**Calculated work function and surface energy across films that contain tin**

Here we have 20 films that contain tin. Their work function and surface energy were computed with r2SCAN, using GPAW.

| crystal | crystal structure | film | work function (eV) | surface energy (J/m²) |
|---|---|---|---|---|
| HfNiSn(110) | half-Heusler | 10.8 Å | 4.344 | 2.11 |
| Ti3Sn(0001) | P6_3/mmc | 9.4 Å | 4.340 | 1.69 |
| Pd3Sn(111) | Cu3Au type | 9.2 Å | 4.732 | 1.27 |
| PdSn(010) | Pnma | 7.9 Å | 4.365 | 1.11 |
| Cu2PdSn(010) | P2_1/m | 6.6 Å | 4.669 | 1.05 |
| PtSn(10-10) | NiAs type | 7.1 Å | 4.463 | 1.01 |
| Ca2GeSn(010) | Amm2 | 9.3 Å | 3.537 | 0.95 |
| LiCdPtSn(110) | F-43m | 4.6 Å | 4.144 | 0.73 |
| Ge3Sn2C(11-20) | P3m1 | 5.9 Å | 4.598 | 0.65 |
| KSnAs(10-10) | P6_3mc | 10.7 Å | 3.073 | 0.64 |
| SnC(11-20) | R-3m | 5.3 Å | 3.963 | 0.63 |
| Cu2Sn3(0001) | P6_3/mmc | 18.8 Å | 4.394 | 0.61 |
| SnPb2Se3(100) | I4/mmm | 6.4 Å | 4.203 | 0.52 |
| AuSnAs(100) | C2 | 10.0 Å | 4.990 | 0.51 |
| Sn2TeSe(11-20) | R-3m | 6.5 Å | 4.379 | 0.46 |
| SnTe(110) | rock salt | 6.8 Å | 4.451 | 0.45 |
| AuSn4(110) | Ccce | 11.5 Å | 4.240 | 0.43 |
| InAgSn(11-20) | P3m1 | 6.9 Å | 4.123 | 0.41 |
| AuSn(110) | P4/mmm | 4.9 Å | 4.389 | 0.39 |
| GeSn(100) | C2/m | 5.4 Å | 4.372 | 0.38 |

In this table, the surface energy and the work function show no clear relation to each other. Of all entries, AuSnAs(100) has the largest work function, at 4.990 eV, and KSnAs(10-10) the smallest, at 3.073 eV. KSnAs(10-10) and SnC(11-20) have nearly the same surface energy (0.64 J/m² and 0.63 J/m²), but clearly different work functions: 3.073 eV against 3.963 eV.